Computed maximum zone-centre phonon frequency without LO shift, minimum optical phonon frequency and mean nearest-neighbour distance of crystals that contain lead

The maximum zone-centre phonon frequency without LO shift, minimum optical phonon frequency and mean nearest-neighbour distance given here for 11 crystals that contain lead were obtained by calculation, using PET-OMAD-S as implemented in UPET.

```
crystal            max. phonon at Γ, no LO shift (cm⁻¹)  min. optical phonon at Γ (cm⁻¹)  mean nearest-neighbour distance (Å)
ZnPb2Te3 (P-3m1)                                 125.97                             15.9                                 3.04
MoPbS4 (Cmmm)                                    356.55                            -97.2                                 2.43
Pb3BiN (Pm-3m)                                    69.82                           -156.8                                 2.73
TaGe2Pb (Pmm2)                                   263.78                            -78.1                                 2.65
Na2LiPb (F-43m)                                  216.45                             98.1                                 3.18
Si4Ge5Pb (I-4m2)                                 386.24                             22.8                                 2.44
RhPbBi (Ima2)                                    160.04                             56.7                                 2.90
V6GePb (P-6m2)                                   297.06                             68.1                                 2.59
Ge2SnPb2 (R3m)                                   233.02                             10.1                                 2.70
Pb2TeS (P4/mmm)                                   96.51                            -74.8                                 3.10
CaLi2PbO4 (I-42m)                                535.71                            185.2                                 2.04
```

Of all crystals in the table, Na2LiPb has the largest mean nearest-neighbour distance (3.18 Å) and CaLi2PbO4 the smallest (2.04 Å). The maximum zone-centre phonon frequency without LO shift and the mean nearest-neighbour distance tend to run in opposite directions here: a higher maximum zone-centre phonon frequency without LO shift usually comes with a smaller mean nearest-neighbour distance. Compare Na2LiPb with Pb3BiN. Although Na2LiPb has the higher maximum zone-centre phonon frequency without LO shift (216.45 cm⁻¹, against 69.82 cm⁻¹ for Pb3BiN), its mean nearest-neighbour distance of 3.18 Å is larger than the 2.73 Å of Pb3BiN.

A few of the phonon frequencies below carry a negative sign. This means they are imaginary, so the structure in question is not stable as it stands.